The table lists band gap and formation energy for 8 crystals of space group Ima2 that contain selenium. All values were calculated with PBEsol in GPAW 26.7.0.

```json
[
  {"crystal": "Ga2TeSe", "band gap (eV)": 0.000, "formation energy (eV/atom)": -0.311},
  {"crystal": "In2TeSe", "band gap (eV)": 0.000, "formation energy (eV/atom)": -0.320},
  {"crystal": "GaInTeSe", "band gap (eV)": 0.000, "formation energy (eV/atom)": -0.358},
  {"crystal": "GeSnSeS3", "band gap (eV)": 0.000, "formation energy (eV/atom)": -0.320},
  {"crystal": "GaTlTeSe", "band gap (eV)": 0.152, "formation energy (eV/atom)": -0.419},
  {"crystal": "LiGaSe2", "band gap (eV)": 0.235, "formation energy (eV/atom)": -0.812},
  {"crystal": "InTlTeSe", "band gap (eV)": 0.269, "formation energy (eV/atom)": -0.392},
  {"crystal": "Na3AlSiSe", "band gap (eV)": 0.697, "formation energy (eV/atom)": -0.388}
]
```

Compare InTlTeSe and Na3AlSiSe. Their formation energy is almost equal: -0.392 eV/atom and -0.388 eV/atom. Their band gap is not: 0.269 eV and 0.697 eV. Crystals with a higher formation energy mostly have a smaller band gap. The rule has exceptions. The tendency fails for Na3AlSiSe and GaTlTeSe. The formation energy is -0.388 eV/atom for Na3AlSiSe and -0.419 eV/atom for GaTlTeSe. The band gap is 0.697 eV for Na3AlSiSe and 0.152 eV for GaTlTeSe, so that of Na3AlSiSe is larger. In the table, 5 crystals contain tellurium. Their mean band gap is 0.084 eV, against 0.311 eV for the rest.